Band gap, density of states near the Fermi level and volume per atom of crystals of space group P4mm: calculated values

Listed below are 11 crystals of space group P4mm with their band gap, density of states near the Fermi level and volume per atom. These are calculated values, obtained with optB88-vdW in CP2K 2026.2. Unlike the other columns, the mean atomic mass is taken from the formula rather than from the calculations.

\begin{tabular}{lrrrr}
\hline
crystal & band gap (eV) & DOS within 0.2 eV of the Fermi level (states/eV per atom) & volume per atom (Å³) & mean atomic mass (u) \\
\hline
IrRuSiGe & 0.0 & 0.534 & 14.148 & 98.50 \\
ZnGeS2 & 0.0 & 0.144 & 21.803 & 50.53 \\
ZnCuSn2O4 & 0.0 & 0.244 & 17.245 & 53.79 \\
YVCu2Si4 & 0.0 & 0.396 & 15.561 & 47.41 \\
YTaCu2Si4 & 0.0 & 0.287 & 16.206 & 63.66 \\
Cd4TeSeS2 & 0.0 & 0.126 & 25.273 & 90.04 \\
YHfCu2Si4 & 0.0 & 0.443 & 16.866 & 63.35 \\
TaCo3Ru3W & 0.0 & 0.877 & 13.207 & 105.60 \\
Cd4TeSe2S & 0.0 & 0.172 & 25.108 & 95.91 \\
YNbCu2Si4 & 0.0 & 0.313 & 16.264 & 52.66 \\
ScInPI & 0.0 & 0.083 & 30.732 & 79.41 \\
\hline
\end{tabular}

The volume per atom is largest for ScInPI and smallest for TaCo3Ru3W, at 30.732 Å³ and 13.207 Å³. The density of states near the Fermi level and the volume per atom tend to move in opposite directions: crystals with a higher density of states near the Fermi level mostly show a smaller volume per atom. This does not hold for YHfCu2Si4 and YTaCu2Si4. The density of states near the Fermi level of YHfCu2Si4 is higher, at 0.443 states/eV per atom against 0.287 states/eV per atom, but its volume per atom is larger, at 16.866 Å³ against 16.206 Å³. Down the group, the volume per atom does not change monotonically, as the series YVCu2Si4 15.561 Å³, YNbCu2Si4 16.264 Å³, YTaCu2Si4 16.206 Å³ shows. The 3 crystals that contain sulfur have a mean volume per atom of 24.061 Å³, the others one of 17.529 Å³.